# Crystals that contain carbon: computed minimum optical phonon frequency and elastic constant C11

This table holds 16 crystals that contain carbon. Its columns give the minimum optical phonon frequency and elastic constant C11. All values came from PET-MAD-S 1.6 calculations in UPET 0.3.1.

```
crystal           min. optical phonon at Γ (cm⁻¹)  C11 (GPa)
Zr2Hf2C3N (R3m)                              86.6     428.00
ScAuC (P6_3mc)                             -570.5     146.48
Ta5VC6 (P-3m1)                               68.8     444.52
HfTi2C3 (I4/mmm)                            164.6     454.42
Zr5CN4 (R-3m)                               101.6     395.82
TiWPC (P-6m2)                                89.8     358.22
TaVCN (P4/mmm)                             -171.0     466.73
Ta2WCN2 (P-6m2)                             107.4     513.62
HfNbSiC (R3m)                               144.7     264.54
VMoC2 (R-3m)                                -34.0     442.40
ZrSi8SnC10 (R3m)                             27.0     392.61
Zr4HfCN4 (R3m)                               86.7     391.28
TiNb3WC5 (R3m)                               73.2     451.12
WMoC (P3m1)                                 142.7     461.91
Si6GeC3 (R3m)                                96.8     206.77
ZrMoCN (P-3m1)                              100.1     415.13
```

Minimum optical phonon frequency and elastic constant C11 showed no clear relation in this table. HfTi2C3 had the highest minimum optical phonon frequency in the table, 164.6 cm⁻¹. ScAuC had the lowest, -570.5 cm⁻¹.

Negative values in the phonon table were imaginary frequencies. They showed that the structure was not stable in this form.